Table of band gaps for crystals that contain oxygen

Table lists 10 crystals that contain oxygen with band gaps, calculated with AM05 in VASP 6.6.1. Geometry from a prior relaxation with PBE. The mean atomic mass needs no calculation and is given from the formula.

| crystal | structure | band gap (eV) | mean atomic mass (u) |
|---|---|---|---|
| MgSeO4 | Cmcm | 2.99 | 27.9 |
| NaLaTi2O6 | Amm2 | 2.08 | 35.4 |
| ZrO2 | fluorite | 3.25 | 41.1 |
| Na2TaNbO6 | R3 | 4.23 | 41.6 |
| Zr2HfTiO8 | Pmm2 | 2.26 | 44.7 |
| TaSbO5 | P2/m | 0.47 | 54.7 |
| GeSnO2 | Imma | 0.84 | 55.8 |
| SrHfO3 | Imma | 3.91 | 62.8 |
| LuInO3 | Pnma | 2.51 | 67.6 |
| LuTaO4 | P1 | 3.28 | 70.0 |

Checked mean atomic mass against band gap: no clear connection in these data. Of all entries, Na2TaNbO6 has the largest band gap and TaSbO5 the smallest (4.23 eV and 0.47 eV).